# Point defects in crystals that contain tellurium: density of states near the Fermi level and substitution energy

Using PBE+D3(BJ) as implemented in the unnamed code, the density of states near the Fermi level and substitution energy were computed for 11 point defects in crystals that contain tellurium. The table summarizes these values.

| crystal | crystal structure | defect | DOS within 0.4 eV of the Fermi level (states/eV per atom) | substitution energy (eV) |
|---|---|---|---|---|
| HfTiTe4 | P-3m1 | Bi-doped, cell of 24 atoms | 0.463 | 3.1 |
| Ti4Te3Se3S2 | P3m1 | Sb-doped, cell of 36 atoms | 0.672 | 0.8 |
| Ti3Te2Se4 | P-3m1 | P-doped, cell of 36 atoms | 0.401 | 0.5 |
| NaAlTe2 | Amm2 | As-doped, cell of 36 atoms | 0.342 | 0.5 |
| PtTe2 | CdI2 type | I-doped, cell of 27 atoms | 0.412 | 0.3 |
| Pt2TeSe2S | Pm | As-doped, cell of 24 atoms | 0.285 | 0.2 |
| NbSnTe4 | P2/m | In-doped, cell of 24 atoms | 0.527 | 0.1 |
| MoTe2 | P2_1/m | Se-doped, cell of 24 atoms | 0.364 | -0.5 |
| WMoTe4 | P2_1/m | Se-doped, cell of 24 atoms | 0.329 | -0.6 |
| Zr3Te5S | P3m1 | Se-doped, cell of 36 atoms | 0.315 | -0.6 |
| Sn4Te3Se2S3 | Pm | Cl-doped, cell of 24 atoms | 0.282 | -0.8 |

Among the crystals in the table, Bi-doped HfTiTe4 has the highest substitution energy, at 3.1 eV, and Cl-doped Sn4Te3Se2S3 the lowest, at -0.8 eV. As a rule, though not without exceptions, the crystals whose density of states near the Fermi level is higher are also those whose substitution energy is higher. Not every pair follows this rule. With 0.527 states/eV per atom against 0.342 states/eV per atom, In-doped NbSnTe4 has a higher density of states near the Fermi level than As-doped NaAlTe2, but its substitution energy is lower: 0.1 eV compared with 0.5 eV.

The defects are neutral, and their energies refer to atoms exchanged with the pure elements.